**Computed volume per atom and band gap of crystals of space group P-43m**

Below are the volume per atom and band gap of 10 crystals of space group P-43m. None of these numbers are measured. They come from PBE calculations done in VASP 6.6.1. The mean atomic mass column comes from the chemical formula alone, not from the calculations.

| crystal | volume per atom (Å³) | mean atomic mass (u) | band gap (eV) |
|---|---|---|---|
| Rb5AlO4 | 33.4 | 52 | 0.5 |
| Mg3ZnTe4 | 33.2 | 81 | 1.8 |
| Ga4BiSb3 | 30.9 | 107 | 0.0 |
| Cd4SeS3 | 27.0 | 78 | 0.9 |
| La3Be4 | 23.8 | 65 | 0.0 |
| HfSi7 | 22.5 | 47 | 0.0 |
| Si7Ge | 20.8 | 34 | 0.4 |
| Sc4Nb3C | 19.7 | 59 | 0.0 |
| ZnBe3Se4 | 19.2 | 51 | 2.8 |
| GaB3As4 | 16.2 | 50 | 0.5 |

In this table there is no clear relation between the band gap and the mean atomic mass.